# Crystals of space group I-42d: effective hole mass and lattice parameter c

Each row is one of 13 crystals of space group I-42d. The columns hold effective hole mass and lattice parameter c. The values come from LDA calculations run in VASP.

| crystal | hole mass (mₑ) | c (Å) |
|---|---|---|
| CaSiN2 | 1.25 | 6.856 |
| MgSiP2 | 0.34 | 10.070 |
| MgSiN2 | 1.45 | 7.972 |
| Si2PbN4 | 3.31 | 6.887 |
| AgPN2 | 1.30 | 7.522 |
| B2CS | 0.34 | 8.131 |
| TiZnN2 | 0.91 | 9.051 |
| MgSiAs2 | 0.22 | 10.588 |
| Mg2SO | 0.93 | 7.102 |
| TiCdN2 | 0.88 | 9.143 |
| B2SeC | 0.35 | 8.366 |
| CaTiN2 | 1.01 | 7.626 |
| AuBS2 | 0.58 | 8.931 |

The effective hole mass ranges from 0.22 mₑ for MgSiAs2 to 3.31 mₑ for Si2PbN4. Where the lattice parameter c is larger, the effective hole mass is usually smaller. TiCdN2 and B2CS are one exception to this. The lattice parameter c of TiCdN2 is larger (9.143 Å against 8.131 Å). Its effective hole mass is larger (0.88 mₑ against 0.34 mₑ).